### Crystals of space group Pm-3m that contain sulfur: computed Young's modulus, Poisson's ratio and density

We look at 8 crystals of space group Pm-3m that contain sulfur in this table. The Young's modulus, Poisson's ratio and density were calculated with PET-OMAD-S, using UPET. No calculation is behind the mean atomic mass. You can read it off the formula.

| crystal | mean atomic mass (u) | Young's modulus (GPa) | Poisson's ratio | density (g/cm³) |
|---|---|---|---|---|
| Na8SO3 | 22.0 | 59.89 | 0.2587 | 2.238 |
| SrCa3S4 | 42.0 | 92.63 | 0.2274 | 2.968 |
| Sc4Se3S | 56.1 | 115.40 | 0.2924 | 4.894 |
| Ba3SrS4 | 78.5 | 64.83 | 0.2596 | 4.242 |
| La4P3S | 85.1 | 66.52 | 0.3608 | 5.354 |
| La4SeS3 | 91.3 | 78.04 | 0.3733 | 6.032 |
| ScPb3S4 | 99.3 | 66.79 | 0.3237 | 6.957 |
| Pb4TeS3 | 131.6 | 61.71 | 0.2959 | 7.792 |

La4SeS3 has the highest Poisson's ratio in the table, at 0.3733. SrCa3S4 has the lowest Poisson's ratio, at 0.2274. In most cases a higher density goes with a higher Poisson's ratio. The tendency does not always hold. For Pb4TeS3 the density is 7.792 g/cm³, for La4P3S it is 5.354 g/cm³. The Poisson's ratio of Pb4TeS3 is 0.2959, which is lower than the 0.3608 of La4P3S.